Young's modulus, bulk modulus and volume per atom, crystals of space group C2/m that contain nitrogen

For 18 crystals of space group C2/m that contain nitrogen, Young's modulus, bulk modulus and volume per atom as calculated with SevenNet-0 using SevenNet.

| crystal | Young's modulus (GPa) | bulk modulus (GPa) | volume per atom (Å³) |
|---|---|---|---|
| ZrHfN2 | 281.1 | 258.32 | 11.99 |
| YSc2N3 | 261.1 | 192.85 | 12.66 |
| Zr2HfN3 | 263.7 | 268.41 | 12.10 |
| Zr3Ti2N5 | 301.4 | 285.48 | 11.34 |
| Y3ScGa2N6 | 128.3 | 171.13 | 12.70 |
| Sc5InN6 | 260.0 | 190.94 | 11.70 |
| Zr2Nb3N5 | 219.4 | 275.71 | 11.58 |
| ZrHf5N6 | 250.8 | 274.96 | 11.79 |
| Zr3TiNb2N6 | 255.5 | 289.00 | 11.53 |
| CrMo5N6 | 317.7 | 328.49 | 9.97 |
| Sc6GaN7 | 275.5 | 199.77 | 11.21 |
| Sc4AlInN6 | 281.0 | 209.55 | 11.22 |
| Zr2HfTi3N6 | 301.6 | 275.91 | 10.89 |
| Sc6InN7 | 254.4 | 189.10 | 11.63 |
| Sc6AlN7 | 270.6 | 195.86 | 11.05 |
| HfNb5N6 | 301.7 | 302.56 | 11.10 |
| WMo2N3 | 360.2 | 364.02 | 10.27 |
| Ti6AlN7 | 374.1 | 294.28 | 9.53 |

- Crystals with a higher Young's modulus mostly have a smaller volume per atom.
- An exception is ZrHfN2: its Young's modulus is higher than that of Zr3TiNb2N6 (281.1 GPa against 255.5 GPa), yet its volume per atom is larger (11.99 Å³ against 11.53 Å³).
- A further exception: although the Young's modulus of YSc2N3 (261.1 GPa) is higher than that of Zr2Nb3N5 (219.4 GPa), the volume per atom of YSc2N3 (12.66 Å³) is larger than that of Zr2Nb3N5 (11.58 Å³).
- Sc6AlN7 11.05 Å³, Sc6GaN7 11.21 Å³, Sc6InN7 11.63 Å³: only one element changes, down a group, and volume per atom increases each time.